We calculated the density, bulk modulus and Poisson's ratio of 12 crystals that contain iodine. The calculations used MACE-MPA-0+D3(BJ) and were run in MACE.

| crystal | structure | density (g/cm³) | bulk modulus (GPa) | Poisson's ratio |
|---|---|---|---|---|
| LiBiI4 | C2/m | 5.5 | 14.1 | 0.2562 |
| AgBiPI | R3m | 7.5 | 42.1 | 0.4026 |
| LaIO | P4/nmm | 6.2 | 37.1 | 0.2012 |
| Cs2SnI6 | Fm-3m | 4.8 | 12.2 | 0.3231 |
| K2PtIBr3 | Amm2 | 4.3 | 13.5 | 0.2718 |
| LaY3I4O4 | I4mm | 5.6 | 31.0 | 0.2014 |
| SbAsI3Cl3 | P3 | 3.9 | 6.5 | 0.2280 |
| Bi4I3Br | Cm | 6.9 | 15.8 | 0.3100 |
| Be4I5Br3 | P1 | 4.1 | 10.2 | 0.1857 |
| SbAsI6 | R3 | 5.3 | 12.1 | 0.1752 |
| TiNbI8 | C2 | 5.2 | 12.8 | 0.2393 |
| BiSbI6 | P312 | 5.4 | 7.7 | 0.2164 |

The bulk modulus ranges from 6.5 GPa for SbAsI3Cl3 to 42.1 GPa for AgBiPI. As a tendency, the bulk modulus is higher in crystals whose density is higher. BiSbI6 and K2PtIBr3 break the tendency. With 5.4 g/cm³, BiSbI6 has a higher density than K2PtIBr3, which has 4.3 g/cm³. Yet the bulk modulus of BiSbI6, 7.7 GPa, is lower than that of K2PtIBr3, 13.5 GPa. Of the crystals in the table, 3 contain antimony. They average 8.8 GPa in bulk modulus. The remaining crystals average 21.0 GPa.